## Computed minimum direct gaps for crystals of space group Pm

The minimum direct gaps below are computed values. We got them with SCAN in VASP, for 6 crystals of space group Pm. Before these runs, the structures had already been relaxed, using rev-vdW-DF2. One column doesn't come from the calculations: the mean atomic mass. You get that from the formula.

| crystal | minimum direct gap (eV) | mean atomic mass (u) |
|---|---|---|
| Ge3SnTeSe3 | 0.59 | 87.64 |
| WMo3Se4S4 | 1.13 | 76.32 |
| Ge4Se3S | 1.15 | 69.94 |
| WMoO6 | 2.62 | 46.97 |
| Sn4Se3S | 0.98 | 92.98 |
| Mo4Te7Se | 0.86 | 113.00 |

Put the minimum direct gap next to the mean atomic mass. Mostly, when one goes up, the other goes down. But look at Sn4Se3S and Ge3SnTeSe3. Sn4Se3S has the larger minimum direct gap, 0.98 eV against 0.59 eV. Yet its mean atomic mass is higher: 92.98 u against 87.64 u. The minimum direct gap runs from 0.59 eV for Ge3SnTeSe3 up to 2.62 eV for WMoO6.